Density and volume per atom, crystals that contain germanium

The density and volume per atom of 10 crystals that contain germanium were calculated with PBEsol, using Quantum ESPRESSO, and are given in the table. Mean atomic mass is taken from the formula alone.

| crystal | mean atomic mass (u) | density (g/cm³) | volume per atom (Å³) |
|---|---|---|---|
| GeO2 (P4_2/mnm) | 34.9 | 6.165 | 9.4 |
| GeSn (R-3m) | 95.7 | 5.561 | 28.6 |
| GeSnP2 (I-42d) | 63.3 | 4.878 | 21.6 |
| HfSi4GeN8 (P1) | 34.0 | 5.304 | 10.6 |
| ZrCo6Si3Ge3 (P-6m2) | 57.5 | 7.787 | 12.3 |
| GeO2 (P6_222) | 34.9 | 3.536 | 16.4 |
| GeSn (P2_1) | 95.7 | 6.382 | 24.9 |
| Ge2SnPb (Pmn2_1) | 117.8 | 6.488 | 30.1 |
| Si5GeN8 (F-43m) | 23.2 | 4.514 | 8.5 |
| Co4SiGe (Pmn2_1) | 56.1 | 8.754 | 10.6 |

Volume per atom is largest for Ge2SnPb (30.1 Å³) and smallest for Si5GeN8 (8.5 Å³). Crystals with a higher mean atomic mass mostly have a larger volume per atom, with some exceptions. GeO2 (P4_2/mnm) and HfSi4GeN8 go against this: GeO2 (P4_2/mnm) has the higher mean atomic mass (34.9 u against 34.0 u) but the smaller volume per atom (9.4 Å³ against 10.6 Å³). The 4 crystals that contain tin have a mean volume per atom of 26.3 Å³, the rest 11.3 Å³.